## Volume per atom, lattice parameter b, lattice parameter c and net spin moment per atom outside the frozen 4f shells of crystals of space group Imm2 that contain iron

The values of volume per atom, lattice parameter b, lattice parameter c and net spin moment per atom outside the frozen 4f shells below were calculated, not measured. They cover 12 crystals of space group Imm2 that contain iron and were obtained with PBE in VASP 6.6.1.

```
crystal      volume per atom (Å³)  b (Å)  c (Å)  net moment per atom, without frozen 4f (μB)
SmTiFe11C                    12.7  8.546   8.48                                        1.559
HoTiFe8Co3                   12.8  8.407   8.42                                        1.495
TbFe11Mo                     13.0  8.432   8.52                                        1.600
DyTiFe11                     13.0  8.423   8.50                                        1.629
SmFe11Mo                     13.1  8.484   8.56                                        1.608
DyCr5Fe2Cu5                  13.2  8.400   8.50                                        0.000
HoAl7Fe5                     14.4  8.644   8.63                                        0.643
DyAl6GaFe5                   14.4  8.665   8.62                                        0.651
TbAl7Fe5                     14.5  8.664   8.66                                        0.648
NdGa7Fe5                     14.9  8.752   8.74                                        0.737
HoV4FeSn7                    19.7  9.741   9.44                                        0.000
NdV4Tl7Fe                    21.6  9.774  10.10                                        0.146
```

A similar volume per atom does not mean a similar net spin moment per atom outside the frozen 4f shells. TbFe11Mo and DyCr5Fe2Cu5 have 13.0 Å³ and 13.2 Å³, but 1.600 μB and 0.000 μB. Sorting by the volume per atom roughly sorts the crystals by the net spin moment per atom outside the frozen 4f shells in reverse. One exception involves NdGa7Fe5 and DyCr5Fe2Cu5. Of the two, NdGa7Fe5 has the larger volume per atom, 14.9 Å³ to 13.2 Å³. Its net spin moment per atom outside the frozen 4f shells, at 0.737 μB, is larger than the 0.000 μB of DyCr5Fe2Cu5. SmFe11Mo likewise runs against the tendency when compared with HoTiFe8Co3. The volume per atom of SmFe11Mo is 13.1 Å³, which is larger than the 12.8 Å³ of HoTiFe8Co3. Its net spin moment per atom outside the frozen 4f shells, however, is 1.608 μB and thus larger than 1.495 μB. Averaged over the 3 crystals that contain titanium, the net spin moment per atom outside the frozen 4f shells is 1.561 μB. The remaining crystals give 0.670 μB.

With PBE, calculated volumes are usually a little too large. The densities are correspondingly a little too low.